## Table of density of states near the Fermi level, density and mean nearest-neighbour distance for crystals that contain aluminium

For 10 crystals that contain aluminium, the density of states near the Fermi level, density and mean nearest-neighbour distance were calculated with PBE in Quantum ESPRESSO 7.5. The results follow.

| crystal | structure | DOS within 0.2 eV of the Fermi level (states/eV per atom) | density (g/cm³) | mean nearest-neighbour distance (Å) |
|---|---|---|---|---|
| La3AlB | Pm-3m | 1.0 | 5.08 | 2.867 |
| LaAl2 | cubic Laves | 0.6 | 4.74 | 3.047 |
| Ti2AlCu | P3m1 | 0.6 | 4.94 | 2.688 |
| Al2NiAg | R3m | 0.5 | 6.07 | 2.600 |
| AlSbP2 | P-4m2 | 0.3 | 3.46 | 2.474 |
| ZnAl | Cm | 0.3 | 4.83 | 2.801 |
| AlCu | NiAs type | 0.2 | 5.51 | 2.596 |
| AlInSbN | R3m | 0.2 | 5.20 | 2.173 |
| TaAl3 | I4/mmm | 0.2 | 6.82 | 2.727 |
| Al3PN2 | P3m1 | 0.1 | 2.87 | 1.980 |

Where the density of states near the Fermi level is higher, the mean nearest-neighbour distance is mostly larger too. AlSbP2 and TaAl3 depart from this. AlSbP2 has the higher density of states near the Fermi level (0.3 states/eV per atom against 0.2 states/eV per atom), yet its mean nearest-neighbour distance is smaller (2.474 Å against 2.727 Å). Of all entries, LaAl2 has the largest mean nearest-neighbour distance, at 3.047 Å. Al3PN2 has the smallest, at 1.980 Å. Densities calculated with PBE are usually slightly low, because the volumes come out slightly larger than measured.